**Worked example on crystals of space group P3m1: elastic constant C11, volume per atom and shear modulus**

Using UPET 0.3.1 with PET-OMat-S, the elastic constant C11, volume per atom and shear modulus were calculated for each of 16 crystals of space group P3m1, and the table records the results.

| crystal | C11 (GPa) | volume per atom (Å³) | shear modulus (GPa) |
|---|---|---|---|
| Ta3MoN2 | 355.02 | 13.3 | 65 |
| Mg2HgTe3 | 54.36 | 35.3 | 11 |
| MgCd5Te3Se3 | 58.80 | 32.6 | 14 |
| CoNiPt | 376.29 | 12.8 | 97 |
| Ti2WSiC4 | 269.69 | 12.5 | 61 |
| TaSi2SnC2 | 304.62 | 14.4 | 41 |
| Ta3Nb5C8 | 432.93 | 11.7 | 96 |
| EuSiN2 | 173.98 | 14.2 | 67 |
| MgCdCu2O4 | 141.03 | 13.0 | 25 |
| Ge15Pb | 96.80 | 25.1 | 34 |
| Al2Ga3BN6 | 396.83 | 10.3 | 128 |
| TiTa2Co8Mo | 359.25 | 12.4 | 96 |
| AlCo2Cu | 233.32 | 12.0 | 64 |
| LaBiS3 | 73.07 | 26.5 | 13 |
| ScInPN | 138.53 | 19.8 | 29 |
| FeNiPt2 | 345.18 | 13.8 | 68 |

Of all entries, Mg2HgTe3 had the largest volume per atom (35.3 Å³) and Al2Ga3BN6 the smallest volume per atom (10.3 Å³). Crystals with a higher elastic constant C11 mostly had a smaller volume per atom, though the tendency was not strict.

For Ta3MoN2 compared with AlCo2Cu, the tendency was reversed. The elastic constant C11 was 355.02 GPa against 233.32 GPa, while the volume per atom was 13.3 Å³ against 12.0 Å³, so Ta3MoN2 had the higher elastic constant C11 and still the larger volume per atom. Taking only the 3 crystals that contain magnesium, we obtained a mean volume per atom of 27.0 Å³, compared with 15.3 Å³ for all others.